In the following table, 13 crystals of space group P6/mmm are compared by their density, lattice parameter c and mean nearest-neighbour distance, as calculated with optB88-vdW in SIESTA.

| crystal | density (g/cm³) | c (Å) | mean nearest-neighbour distance (Å) |
|---|---|---|---|
| LaIr3Pb2 | 14.19 | 4.3793 | 2.8808 |
| PtPb | 13.60 | 5.0816 | 2.9426 |
| LaIr3Ge2 | 13.02 | 3.8641 | 2.6703 |
| LaIr3Si2 | 12.38 | 3.7006 | 2.6075 |
| RhPb | 11.65 | 4.5771 | 2.8428 |
| YCu5 | 7.69 | 4.0738 | 2.5586 |
| MoGe | 7.53 | 4.3549 | 2.6902 |
| NiGe | 7.38 | 3.9905 | 2.4832 |
| FeGe | 7.33 | 4.0709 | 2.4899 |
| LaZn5 | 7.28 | 4.2054 | 2.7012 |
| LaCu2 | 7.09 | 3.8646 | 2.7118 |
| SrZn5 | 6.30 | 4.1930 | 2.7172 |
| CaZn5 | 6.02 | 4.1582 | 2.6614 |

The largest lattice parameter c belongs to PtPb (5.0816 Å), the smallest to LaIr3Si2 (3.7006 Å). A larger mean nearest-neighbour distance tends to go with a larger lattice parameter c, although the relation is not strict.

Against this tendency, the lattice parameter c of LaCu2 is smaller than that of CaZn5, 3.8646 Å as opposed to 4.1582 Å, even though LaCu2 has the larger mean nearest-neighbour distance of the two (2.7118 Å as opposed to 2.6614 Å). A further exception is LaIr3Ge2, whose mean nearest-neighbour distance of 2.6703 Å is larger than the 2.5586 Å of YCu5, yet whose lattice parameter c of 3.8641 Å is smaller than that of YCu5 (4.0738 Å). Separating the 3 crystals that contain lead from the rest gives mean lattice parameter c values of 4.6793 Å and 4.0476 Å respectively.